With PBE in GPAW 26.7.0, the ionisation energy, band gap and electron affinity were calculated for 21 films that contain oxygen. The results are listed in the table. Relaxation of the structures was done beforehand, with PBEsol.

| crystal | crystal structure | film | ionisation energy (eV) | band gap (eV) | electron affinity (eV) |
|---|---|---|---|---|---|
| BeO(11-20) | wurtzite | 8.1 Å | 7.1 | 6.724 | 0.4 |
| BaO(001) | rock salt | 11.2 Å | 3.0 | 2.018 | 1.0 |
| HfO2(001) | rutile | 11.2 Å | 5.5 | 3.468 | 2.0 |
| MgBeO2(11-20) | P3m1 | 4.5 Å | 5.4 | 3.314 | 2.1 |
| ZrHfO4(010) | Pmmn | 7.1 Å | 5.8 | 3.507 | 2.3 |
| Li2GeO3(100) | Cmc2_1 | 14.4 Å | 6.2 | 3.814 | 2.3 |
| TeO2(001) | P4_12_12 | 7.4 Å | 5.7 | 3.335 | 2.4 |
| CO2(001) | P4_12_12 | 4.2 Å | 8.7 | 5.410 | 3.3 |
| ZrO2(100) | Pca2_1 | 5.3 Å | 7.3 | 3.588 | 3.7 |
| ZrTiO4(100) | I-4m2 | 7.8 Å | 6.8 | 2.907 | 3.9 |
| SiO2(110) | rutile | 11.9 Å | 7.8 | 3.872 | 4.0 |
| TiO2(001) | I4_1/amd | 4.8 Å | 6.1 | 1.879 | 4.3 |
| ScGa2InO6(10-10) | P-3m1 | 5.7 Å | 6.8 | 2.165 | 4.6 |
| Ta2O5(010) | – | 13 Å, O at the surface | 5.6 | 0.779 | 4.8 |
| GaPO4(100) | I-4 | 9.9 Å | 8.1 | 3.320 | 4.8 |
| AlGaO3(11-20) | R3c | 4.9 Å | 6.8 | 2.008 | 4.8 |
| YGaO3(001) | C2/m | 18.1 Å | 6.6 | 1.731 | 4.9 |
| GaHO2(010) | Pnma | 4.5 Å | 8.4 | 2.839 | 5.6 |
| In2Ge2O7(110) | C2/m | 10.5 Å | 7.3 | 1.649 | 5.6 |
| GeO2(100) | – | 11 Å, O at the surface | 8.1 | 1.949 | 6.2 |
| WTeO6(10-10) | R-3 | 4.4 Å | 8.6 | 1.000 | 7.6 |

The band gap and the electron affinity tend to move in opposite directions. A larger band gap is mostly found with a smaller electron affinity. One exception is SiO2(110) compared with BaO(001): SiO2(110) has the larger band gap of the two (3.872 eV against 2.018 eV), yet its electron affinity is larger (4.0 eV against 1.0 eV). For BaO(001), the band gap is 2.018 eV, and for AlGaO3(11-20), 2.008 eV. These are nearly the same. The electron affinity values, 1.0 eV and 4.8 eV, are not.